The table lists the distance to the site's neighbours, density of states near the Fermi level and change in volume per atom of 20 point defects in crystals that contain aluminium, calculated with r2SCAN in the unnamed code.

```
crystal      crystal structure                      defect  mean distance to neighbours (Å)  DOS within 0.4 eV of the Fermi level (states/eV per atom)  change in volume (%)
AlPt3                   P4/mbm  Au-doped, cell of 32 atoms                            2.849                                                      0.476                 0.453
SrCaZr2Al8                 R3m  Ti-doped, cell of 48 atoms                            3.178                                                      0.447                -0.521
TiAl2                 I4_1/amd  Hg-doped, cell of 24 atoms                            2.851                                                      0.427                 1.339
AlRh                 CsCl type                      25% Pt                            2.600                                                      0.422                 2.412
La2Al2I               P6_3/mmc                     12.5% S                            3.199                                                      0.414                -1.638
AlNi                 CsCl type  Sb-doped, cell of 32 atoms                            2.543                                                      0.400                 2.067
Al2Pt             antifluorite  Ir-doped, cell of 24 atoms                            2.526                                                      0.386                -0.279
Al6Ni3PtRu2             P4/mmm  Fe-doped, cell of 48 atoms                            2.687                                                      0.380                -0.601
Mn3Al10               P6_3/mmc  Co-doped, cell of 26 atoms                            2.607                                                      0.380                -0.969
Ti2AlC                P6_3/mmc  Nb-doped, cell of 32 atoms                            2.145                                                      0.368                 0.350
Al                      I4/mmm                    3.12% Ru                            2.748                                                      0.354                -1.423
Al3Cu2PtIr2               Cmm2  Zn-doped, cell of 32 atoms                            2.676                                                      0.342                -0.030
Al2CuAg                  P-6m2                      25% In                            2.911                                                      0.339                 4.343
Al2Cu                   I4/mcm                    3.12% Sb                            3.002                                                      0.291                 1.465
Al5FeCu4                P4/mmm  Ni-doped, cell of 40 atoms                            2.464                                                      0.265                 0.193
Al5Mo                     R-3c   V-doped, cell of 48 atoms                            2.754                                                      0.235                -0.197
Al3Ir                 P6_3/mmc                    16.7% Ga                            2.758                                                      0.214                 0.272
VAl3                    I4/mmm                      20% Ta                            2.780                                                      0.192                 1.819
AlCu                      C2/m  Pd-doped, cell of 30 atoms                            2.617                                                      0.192                 0.975
Al5GaAs3N3                P3m1                      20% Hg                            2.239                                                      0.161                 6.410
```

Of all the entries, La2Al2I with 12.5% S has the largest distance to the site's neighbours, at 3.199 Å. The smallest is that of Nb-doped Ti2AlC, at 2.145 Å. No clear link between the density of states near the Fermi level and the distance to the site's neighbours can be seen here. A similar density of states near the Fermi level need not mean a similar distance to the site's neighbours: AlRh with 25% Pt and La2Al2I with 12.5% S have densities of states near the Fermi level of 0.422 states/eV per atom and 0.414 states/eV per atom but distances to the site's neighbours of 2.600 Å and 3.199 Å.